This section turns to 16 crystals of space group I-42m that contain sulfur, whose volume per atom and band gap were computed with PBEsol as implemented in the unnamed code and are listed in the table that follows. It should be kept in mind that the mean atomic mass is determined by the formula and is not an outcome of the calculations.

| crystal | volume per atom (Å³) | mean atomic mass (u) | band gap (eV) |
|---|---|---|---|
| In4GeSb2S | 31.017 | 100.94 | 0.00 |
| Au3PS4 | 20.444 | 93.77 | 0.00 |
| Zn4TeSe2S | 22.772 | 72.39 | 1.30 |
| Ag3PS4 | 20.818 | 60.35 | 0.92 |
| Zr3HfS8 | 20.088 | 59.05 | 0.82 |
| AlGaIn2S4 | 22.217 | 56.82 | 0.00 |
| AlGaAg2S4 | 20.787 | 55.09 | 0.95 |
| Cu3SbS4 | 18.948 | 55.08 | 0.00 |
| NbCu3S4 | 18.140 | 51.47 | 0.33 |
| CdCu2SiS4 | 18.643 | 49.48 | 1.04 |
| Sc2CuAgS4 | 21.590 | 48.70 | 1.37 |
| SrCu2SiS4 | 19.169 | 46.38 | 1.32 |
| Al2CuAgS4 | 19.294 | 44.20 | 1.27 |
| GaCu2BS4 | 15.907 | 41.98 | 0.67 |
| Cu2PS4 | 18.588 | 40.90 | 0.00 |
| Li4Cu3AgS4 | 14.734 | 37.88 | 0.26 |

A close match in band gap does not guarantee a similar mean atomic mass: Zn4TeSe2S and SrCu2SiS4, with 1.30 eV and 1.32 eV, have a mean atomic mass of 72.39 u and 46.38 u respectively. The band gap offers little guidance as to the mean atomic mass here, since the two show no clear connection across the table. With PBEsol, band gaps generally come out smaller than in measurements. Calculations like these leave open whether all of the crystals can be produced, and a number of them have so far existed only on paper.